Table of change in volume per atom and distance to the site's neighbours, point defects in crystals that contain gallium

Listed: change in volume per atom and distance to the site's neighbours of 12 point defects in crystals that contain gallium. All values were calculated with r2SCAN+D3(BJ) in the unnamed code.

\begin{tabular}{lrrrr}
\hline
crystal & crystal structure & defect & change in volume (\%) & mean distance to neighbours (Å) \\
\hline
GaInP2 & R3m & Zn-doped, cell of 28 atoms & -2.2 & 2.34 \\
Ga2SnI6 & R3 & In-doped, cell of 36 atoms & -0.5 & 3.19 \\
GaSb & zinc blende & Ir-doped, cell of 32 atoms & -0.4 & 2.54 \\
AlGa5In2Se8 & P3m1 & Si-doped, cell of 64 atoms & -0.3 & 2.39 \\
GaS & P6\_3/mmc & Hg-doped, cell of 32 atoms & -0.1 & 2.53 \\
Ga2Tl2TeSe3 & R3m & 16.7\% Sb & 0.3 & 2.60 \\
Ga3InTe2Se2 & P3m1 & 25\% Sn & 0.6 & 2.71 \\
Ga6PN5 & Cm & O-doped, cell of 24 atoms & 1.3 & 2.05 \\
Ga3InTeS3 & P3m1 & Pb-doped, cell of 32 atoms & 2.0 & 2.94 \\
Ga3InTeSe3 & P3m1 & 16.7\% Bi & 2.4 & 2.79 \\
ZnGa2O4 & spinel & Se-doped, cell of 28 atoms & 3.1 & 2.19 \\
GaAgO2 & Pna2\_1 & Se-doped, cell of 32 atoms & 3.6 & 2.36 \\
\hline
\end{tabular}

No clear relation between the change in volume per atom and the distance to the site's neighbours is seen in this table. The 4 crystals that contain tellurium have a mean distance to the site's neighbours of 2.76 Å, the others one of 2.45 Å.